We ran PBEsol calculations in VASP on 13 crystals of two elements, and what you see in the table are the resulting density of states near the Fermi level, volume per atom, density and formation energy.

```
crystal,DOS within 0.2 eV of the Fermi level (states/eV per atom),volume per atom (Å³),density (g/cm³),formation energy (eV/atom)
Zn2Sb (P4/nmm),0.369,18.64,7.50,0.1095
Al2Cd (Immm),0.406,18.32,5.03,0.1212
Ni3Sn4 (C2/m),0.407,17.47,8.84,-0.2986
Cu3S2 (P4mm),0.601,14.62,5.79,-0.1467
Ca2P (R-3m),0.623,33.55,1.83,-0.8604
RuRe3 (Imm2),0.707,14.23,19.24,-0.0566
MnSb (NiAs type),0.755,18.74,7.83,-0.0017
TaCu (P4/mmm),0.845,14.55,13.95,0.1244
Ni4N (P-43m),0.894,10.31,8.01,0.1522
RhRu (WC type),1.075,13.40,12.64,0.0235
Co6W (I4/mmm),1.177,11.14,11.44,0.0875
FePt (CsCl type),1.394,13.65,15.26,-0.0102
Co6Ir (R-3),1.477,10.95,11.83,0.0416
```

For volume per atom, the two ends are Ca2P at 33.55 Å³ and Ni4N at 10.31 Å³. If you sort by volume per atom, the density of states near the Fermi level mostly goes down, so a larger volume per atom tends to come with a lower density of states near the Fermi level. Not every crystal fits, though. Ca2P has a volume per atom of 33.55 Å³ against 18.32 Å³ for Al2Cd, but its density of states near the Fermi level, at 0.623 states/eV per atom, is higher than the 0.406 states/eV per atom of Al2Cd. We can write down one more exception with MnSb and Ni3Sn4. The volume per atom is larger for MnSb, 18.74 Å³ compared with 17.47 Å³ for Ni3Sn4. For density of states near the Fermi level, though, the value of MnSb, 0.755 states/eV per atom, is higher than the value of Ni3Sn4, 0.407 states/eV per atom.